## Computed band gaps of crystals of space group P-4m2 that contain selenium

For 13 crystals of space group P-4m2 that contain selenium, the band gaps were calculated with WC in FLEUR and collected in the table below. Relaxed structures were taken from prior PBEsol calculations. The mean atomic mass was worked out from the formula and was not part of the computed results.

```json
[
  {"crystal": "Be2TeSe", "band gap (eV)": 1.72, "mean atomic mass (u)": 56.15},
  {"crystal": "MgZnSe2", "band gap (eV)": 1.71, "mean atomic mass (u)": 61.91},
  {"crystal": "Zn2SeS", "band gap (eV)": 1.51, "mean atomic mass (u)": 60.45},
  {"crystal": "ZnCdSe2", "band gap (eV)": 0.70, "mean atomic mass (u)": 83.93},
  {"crystal": "Cd2SeS", "band gap (eV)": 0.65, "mean atomic mass (u)": 83.96},
  {"crystal": "Cd2TeSe", "band gap (eV)": 0.39, "mean atomic mass (u)": 107.85},
  {"crystal": "Pb2TeSe", "band gap (eV)": 0.18, "mean atomic mass (u)": 155.24},
  {"crystal": "Li2NbSe2", "band gap (eV)": 0.00, "mean atomic mass (u)": 52.95},
  {"crystal": "Li2TaSe2", "band gap (eV)": 0.00, "mean atomic mass (u)": 70.55},
  {"crystal": "ZnHgSe2", "band gap (eV)": 0.00, "mean atomic mass (u)": 105.98},
  {"crystal": "GaIn2Cu3Se6", "band gap (eV)": 0.00, "mean atomic mass (u)": 80.32},
  {"crystal": "Li2CrSe2", "band gap (eV)": 0.00, "mean atomic mass (u)": 44.76},
  {"crystal": "Hg2SeS", "band gap (eV)": 0.00, "mean atomic mass (u)": 128.05}
]
```

Knowing the band gap of a crystal here gave no clear indication of its mean atomic mass.